## Lattice parameter b and lattice parameter c calculated for crystals of space group Cm that contain phosphorus

Calculations with PW91 in SIESTA provided the lattice parameter b and lattice parameter c of the 6 crystals of space group Cm that contain phosphorus listed here.

| crystal | b (Å) | c (Å) |
|---|---|---|
| Al2Ga2AsP3 | 3.96 | 6.8522 |
| Al4As3P | 4.03 | 6.9702 |
| Ga4As3P | 4.04 | 6.9929 |
| Al2GaInAsP3 | 4.02 | 6.9961 |
| Al2In2AsP3 | 4.10 | 7.1073 |
| In4As3P | 4.35 | 7.5240 |

Crystals with a larger lattice parameter c mostly have a larger lattice parameter b as well. Al2GaInAsP3 does not follow this tendency: its lattice parameter c is larger than that of Al4As3P (6.9961 Å compared with 6.9702 Å), yet its lattice parameter b is smaller (4.02 Å compared with 4.03 Å). Along Al4As3P 6.9702 Å, Ga4As3P 6.9929 Å, In4As3P 7.5240 Å, where a single element moves down its group, the lattice parameter c grows at each step. The largest lattice parameter c belongs to In4As3P (7.5240 Å). The smallest belongs to Al2Ga2AsP3 (6.8522 Å). Some of these crystals exist only on paper, and calculations of this kind do not show which of them can be made.